### The refractive index, longitudinal speed of sound, Debye temperature and elastic constant C12 of crystals that contain nitrogen, as calculated

The table lists refractive index, longitudinal speed of sound, Debye temperature and elastic constant C12 for 12 crystals that contain nitrogen. I calculated every value with PBEsol, running VASP 6.6.1.

| crystal | long-wavelength refractive index | longitudinal speed of sound (km/s) | elastic Debye temperature (K) | C12 (GPa) |
|---|---|---|---|---|
| Si5SnN8 (F-43m) | 2.40 | 10.376 | 976.8 | 199.16 |
| InB3N4 (P-43m) | 2.38 | 9.520 | 886.1 | 188.04 |
| Ge2SiN4 (spinel) | 2.51 | 9.495 | 906.2 | 170.81 |
| SiGe5N8 (I-4) | 2.35 | 8.002 | 663.4 | 164.85 |
| YScAl2N4 (P-42m) | 2.50 | 7.525 | 494.1 | 139.01 |
| Sc2Al2InN5 (R-3m) | 2.93 | 8.898 | 802.3 | 128.31 |
| SiBPN4 (R3) | 1.95 | 11.420 | 861.1 | 120.63 |
| ScInN2 (R3m) | 2.67 | 6.209 | 402.5 | 113.52 |
| Lu2InN3 (P-3m1) | 3.07 | 5.521 | 449.3 | 103.59 |
| ZrNF (half-Heusler) | 2.61 | 7.186 | 514.5 | 103.34 |
| NaNbN2 (R-3m) | 3.27 | 7.330 | 640.4 | 82.98 |
| YScN2 (P-4m2) | 2.62 | 6.526 | 386.9 | 82.85 |

There is a tendency for a higher elastic constant C12 to come with a higher Debye temperature. ScInN2 and NaNbN2 go the other way. The elastic constant C12 is 113.52 GPa for ScInN2 and 82.98 GPa for NaNbN2, so higher for ScInN2, but the Debye temperature of ScInN2 is lower, 402.5 K against 640.4 K. Averaged over the 4 crystals that contain silicon, the elastic constant C12 comes to 163.86 GPa. For the rest it is 117.70 GPa.